## Calculated minimum optical phonon frequency and elastic constant C44 for crystals of space group P3m1

We calculated minimum optical phonon frequency and elastic constant C44 for 17 crystals of space group P3m1. The method was SevenNet-0 and the program was SevenNet. The results are collected in the table below. Keep in mind that the mean atomic mass is fixed by the formula. It is not an outcome of the calculations.

```
crystal,min. optical phonon at Γ (cm⁻¹),C44 (GPa),mean atomic mass (u)
HfNb2CN2,90.75,131.2,67.39
NbMo2CN2,91.53,91.2,54.14
YScInN3,101.45,64.8,48.45
La5YO9,42.61,48.3,61.83
TiCoNiSi6,87.15,48.1,37.11
Mg4GeSnO8,72.75,36.5,29.75
TiNb2Co8Mo,59.05,35.0,66.76
ZrSi3C4,81.92,30.5,27.94
Mg2Zn3Cd3O8,28.57,22.8,44.37
MgZn2Cd3O6,31.88,19.8,49.02
ZrHfVN3,43.61,15.8,60.45
Zn3Te2Se,24.07,14.9,88.39
Mg6TeSe5,29.57,14.8,55.69
MgZn5Cd2Se8,18.06,14.3,75.49
Mg6TeSeS4,30.88,13.9,40.05
CdCu3S4,18.36,9.7,53.91
Li6GaIn5,19.07,2.3,57.12
```

The minimum optical phonon frequency and the elastic constant C44 tend to move together. A crystal with a higher minimum optical phonon frequency usually has a higher elastic constant C44 as well. ZrSi3C4 and La5YO9 go against this tendency. ZrSi3C4 has the higher minimum optical phonon frequency of the two (81.92 cm⁻¹ and 42.61 cm⁻¹), but its elastic constant C44 of 30.5 GPa is lower than that of La5YO9, which is 48.3 GPa.